## Crystals of space group P2_1/c: band gaps

For 8 crystals of space group P2_1/c the calculated band gaps are given below. The calculations used PW91 and were run in GPAW 26.7.0. Structural relaxation was done beforehand with PBE. The mean atomic mass column comes from the formulas, not from the calculations.

\begin{tabular}{lrr}
\hline
crystal & mean atomic mass (u) & band gap (eV) \\
\hline
SnPTe3 & 106 & 0.5 \\
HfO2 & 70 & 4.0 \\
ZnAg2O2 & 63 & 0.0 \\
ZrHfO4 & 56 & 3.5 \\
SnPS3 & 49 & 1.8 \\
ZrTiO4 & 34 & 2.0 \\
NbAlO4 & 31 & 1.5 \\
Li2ZnO2 & 22 & 2.3 \\
\hline
\end{tabular}

Sorting by mean atomic mass does not bring the band gaps into any recognisable order. The largest band gap in the table belongs to HfO2 (4.0 eV), the smallest to ZnAg2O2 (0.0 eV).